For 12 crystals of space group C2, we calculate the formation energy and band gap with PBEsol, running the calculations in Quantum ESPRESSO 7.5, and collect the results in the table below. The mean atomic mass does not come from the calculations. It follows directly from the chemical formula.

| crystal | mean atomic mass (u) | formation energy (eV/atom) | band gap (eV) |
|---|---|---|---|
| Sc3InSi4O14 | 26.6 | −3.035 | 4.053 |
| Hf5TiMo2N4 | 99.0 | −1.143 | 0.000 |
| V2ZnCdS7 | 45.8 | −0.505 | 0.397 |
| In8NiAg3 | 108.4 | −0.069 | 0.000 |
| KNa2Ti2AgO6 | 32.1 | −2.210 | 1.853 |
| AlGa2InP4 | 50.6 | −0.388 | 1.535 |
| LiSbTe2 | 96.0 | −0.415 | 0.205 |
| GeSeS | 61.2 | −0.277 | 1.677 |
| Li4YTaO6 | 32.8 | −2.708 | 3.997 |
| Ga2In3P5 | 63.9 | −0.279 | 0.954 |
| Ta3NbGa4O16 | 48.8 | −2.488 | 3.341 |
| LiVP3HO10 | 19.5 | −2.145 | 0.000 |

Crystals with a higher mean atomic mass mostly have a higher formation energy as well. Compare Hf5TiMo2N4 with AlGa2InP4. The mean atomic mass is higher for Hf5TiMo2N4, 99.0 u against 50.6 u, and still the formation energy of Hf5TiMo2N4 is lower: −1.143 eV/atom against −0.388 eV/atom.

Li4YTaO6 likewise defies the tendency when set against LiVP3HO10. Its mean atomic mass reaches 32.8 u, while LiVP3HO10 stops at 19.5 u. Yet the formation energy of Li4YTaO6, −2.708 eV/atom, is lower than that of LiVP3HO10, −2.145 eV/atom. No crystal here has a formation energy above that of In8NiAg3, −0.069 eV/atom, and none falls below that of Sc3InSi4O14, −3.035 eV/atom.